The following table gives the density, lattice parameter a and minimum direct gap of 10 crystals of space group P3m1 that contain sulfur, as calculated with LDA in SIESTA. Values of the mean atomic mass were taken from the chemical formula and did not come from the calculations.

```
crystal     density (g/cm³)  mean atomic mass (u)   a (Å)  minimum direct gap (eV)
CdS                    5.07                 72.23  4.0610                    1.150
Mg2Zn4Se5S             4.45                 61.42  4.0003                    1.629
W2Mo2Se7S              8.21                 95.37  3.2535                    0.951
MgZnSeS                3.75                 50.18  3.9601                    1.758
Zn2Cd4SeS5             4.97                 68.31  3.9940                    0.758
W3MoSeS7               7.60                 79.24  3.1452                    1.644
Zn6Se5S                5.36                 68.27  3.9089                    1.561
Mo2Se3S                6.77                 76.81  3.2313                    1.267
W2MoS6                 7.15                 72.89  3.1344                    1.679
W2Te2SeS               9.67                122.32  3.3471                    1.174
```

- The lattice parameter a ranged from 3.1344 Å for W2MoS6 to 4.0610 Å for CdS.
- The lattice parameter a and the density tended to move in opposite directions: where the lattice parameter a was larger, the density was usually lower.
- A comparison of CdS and MgZnSeS gave a contrary result: CdS had a larger lattice parameter a (4.0610 Å, against 3.9601 Å for MgZnSeS), but its density was higher (5.07 g/cm³, against 3.75 g/cm³).
- For the rest of the table the mean lattice parameter a was 3.8786 Å, whereas for the 4 crystals that contain molybdenum it was 3.1911 Å.

LDA is known to give somewhat smaller volumes than measurement, leading to slightly overestimated densities.